Below are 12 films that contain cadmium. For each, the table gives surface energy and mean nearest-neighbour distance, calculated with MACE-MPA-0+D3(BJ) in MACE.

```
crystal           crystal structure    film  surface energy (J/m²)  mean nearest-neighbour distance (Å)
CdTe(110)               zinc blende   9.4 Å                    0.3                                2.796
Cd4HgTe5(100)                  Imm2   7.0 Å                    0.3                                2.797
Zn2CdSe3(10-10)              P6_3mc   3.5 Å                    0.4                                2.435
Cd4Te2SeS(010)                   Cm   6.6 Å                    0.4                                2.617
CdAg2SiTe4(100)               I-42m   6.3 Å                    0.4                                2.618
CdSe(110)               zinc blende   6.6 Å                    0.5                                2.620
CdSb(001)                      Pbca  12.8 Å                    0.5                                2.808
Ga4CdSb4S(11-20)                R3m   4.3 Å                    0.5                                2.550
CdSnO3(100)                    C2/m  17.4 Å                    0.9                                2.078
La2CdSnO6(001)               P2_1/c   6.0 Å                    1.1                                2.134
CdTiO3(10-11)                   R-3   8.7 Å                    1.3                                1.925
ZnCd3O4(010)                   C2/m   4.9 Å                    1.4                                2.061
```

- Of all the crystals here, CdSb(001) has the largest mean nearest-neighbour distance. Its value is 2.808 Å. The smallest mean nearest-neighbour distance is that of CdTiO3(10-11), 1.925 Å.
- Crystals with a larger mean nearest-neighbour distance mostly have a lower surface energy. The trend is not strict.
- Take CdSe(110) and Zn2CdSe3(10-10). CdSe(110) has the larger mean nearest-neighbour distance, 2.620 Å against 2.435 Å. But its surface energy is higher, 0.5 J/m² against 0.4 J/m².
- Compare CdSnO3(100) with ZnCd3O4(010). Their mean nearest-neighbour distance values, 2.078 Å and 2.061 Å, nearly match. Their surface energy values, 0.9 J/m² and 1.4 J/m², clearly do not.